## Young's modulus, elastic constant C12 and density of crystals that contain europium

This table covers 11 crystals that contain europium. For each crystal it gives the Young's modulus, elastic constant C12 and density. The values come from calculations with SevenNet-l3i5 in SevenNet.

```
crystal              Young's modulus (GPa)  C12 (GPa)  density (g/cm³)
Eu3In2O5F2 (I4/mmm)                     91      99.99             6.99
EuPd2AsP (P4mm)                         87      74.98             8.35
EuAl9NiPd (P-6m2)                       66      84.08             4.25
EuAgO2 (R-3m)                           62      57.76             6.66
EuAl9PdRh (P-6m2)                       59      93.02             4.44
Eu2Sc2As2C (P-6m2)                      57      62.32             5.53
Eu3Te2S (P-3m1)                         51      13.89             6.39
Eu2TeSe (R-3m)                          50      12.13             6.54
NaEuZn2 (P4/mmm)                        26      16.29             5.02
NaEuTl2 (P4/mmm)                        23      19.84             8.11
NaEuCd2 (P4/mmm)                        21      12.28             5.53
```

The elastic constant C12 and the Young's modulus tend to rise together. There may be exceptions. Compare EuAl9PdRh with EuPd2AsP. EuAl9PdRh has an elastic constant C12 of 93.02 GPa, EuPd2AsP one of 74.98 GPa. Still, EuAl9PdRh has a lower Young's modulus, with 59 GPa against 87 GPa. NaEuTl2 and Eu3Te2S also depart from the tendency: NaEuTl2 has the higher elastic constant C12 (19.84 GPa against 13.89 GPa), yet its Young's modulus is lower (23 GPa against 51 GPa). No crystal in the table has a Young's modulus above that of Eu3In2O5F2, which is 91 GPa. No crystal has one below that of NaEuCd2, which is 21 GPa. The elastic constant C12 of Eu2TeSe is 12.13 GPa, close to the 12.28 GPa of NaEuCd2. Yet the Young's modulus of Eu2TeSe is 50 GPa, while that of NaEuCd2 is 21 GPa.